Density, isotopically pure lattice thermal conductivity at 300 K and formation energy for crystals of three elements

The following density, isotopically pure lattice thermal conductivity at 300 K and formation energy of 14 crystals of three elements come from calculations I ran in UPET 0.3.1 with PET-OMAD-S.

| crystal | structure | density (g/cm³) | lattice thermal conductivity at 300 K, single isotopes (W/(m K)) | formation energy (eV/atom) |
|---|---|---|---|---|
| Si7PbC8 | F-43m | 4.63 | 96.31 | 0.064 |
| ScAl3N4 | P3m1 | 3.33 | 92.19 | -1.500 |
| TiPdSi | half-Heusler | 6.17 | 31.83 | -0.686 |
| AlGa3Sb4 | P3m1 | 5.24 | 23.06 | -0.118 |
| YAlN2 | P3m1 | 4.26 | 17.47 | -1.320 |
| Ga2In5As7 | R3m | 5.50 | 11.36 | -0.209 |
| NbRhPb | half-Heusler | 11.16 | 10.10 | -0.159 |
| Ca3SbN | Pm-3m | 3.84 | 6.02 | -1.193 |
| InCuSe2 | P3m1 | 5.81 | 3.81 | -0.350 |
| Cu3SbSe4 | I-42m | 5.90 | 3.74 | -0.157 |
| Cs2PtS2 | Immm | 6.25 | 2.61 | -0.983 |
| BaLiAs | P-6m2 | 4.61 | 2.56 | -0.951 |
| NaLiTe | P4/nmm | 3.57 | 2.14 | -0.990 |
| KLiTe | P4/nmm | 3.31 | 1.93 | -1.075 |

The isotopically pure lattice thermal conductivity at 300 K is highest for Si7PbC8 and lowest for KLiTe. Sorting by formation energy does not bring the isotopically pure lattice thermal conductivity at 300 K into any clear order. Averaged over the 3 crystals that contain aluminium, the isotopically pure lattice thermal conductivity at 300 K is 44.24 W/(m K). For the rest it is 15.67 W/(m K).